**A look at the mean nearest-neighbour distance and ionisation energy of films with (10-11) faces**

Using the unnamed code and PBEsol, I worked out the mean nearest-neighbour distance and ionisation energy of 13 films with (10-11) faces. The results are gathered in the table.

| crystal | crystal structure | film | mean nearest-neighbour distance (Å) | ionisation energy (eV) |
|---|---|---|---|---|
| MgZn2N2(10-11) | P-3m1 | 5.1 Å | 2.065 | 3.8 |
| SrMg2As2(10-11) | P-3m1 | 6.8 Å | 2.717 | 3.9 |
| BaCd2As2(10-11) | P-3m1 | 6.9 Å | 2.721 | 4.2 |
| GeBi2Te2Se2(10-11) | R-3m | 3.6 Å | 2.764 | 4.5 |
| KSbO3(10-11) | R-3 | 9.1 Å | 2.087 | 4.7 |
| TeSe2(10-11) | – | 10 Å, Se at the surface | 2.474 | 5.0 |
| MgGeO3(10-11) | R-3 | 4.1 Å | 1.900 | 5.4 |
| Mg3P2(10-11) | P-3m1 | 12.5 Å | 2.511 | 5.6 |
| Zr2Ge4SeO11(10-11) | – | 12 Å, Se at the surface | 1.905 | 6.1 |
| CdTiO3(10-11) | R-3 | 8.7 Å | 1.905 | 6.2 |
| In2O3(10-11) | R-3c | 9.1 Å | 2.066 | 6.6 |
| TiZnO3(10-11) | R-3 | 8.4 Å | 1.854 | 6.7 |
| ZnGeO3(10-11) | R-3 | 8.2 Å | 1.825 | 7.2 |

If I sort the table by mean nearest-neighbour distance, GeBi2Te2Se2(10-11) comes out on top at 2.764 Å and ZnGeO3(10-11) at the bottom at 1.825 Å. As a rule of thumb, the ionisation energy and the mean nearest-neighbour distance pull in opposite directions here: where the ionisation energy is higher, the mean nearest-neighbour distance tends to be smaller. The rule does not hold for Mg3P2(10-11) compared with MgZn2N2(10-11). Its ionisation energy is higher (5.6 eV versus 3.8 eV), but its mean nearest-neighbour distance is larger (2.511 Å versus 2.065 Å).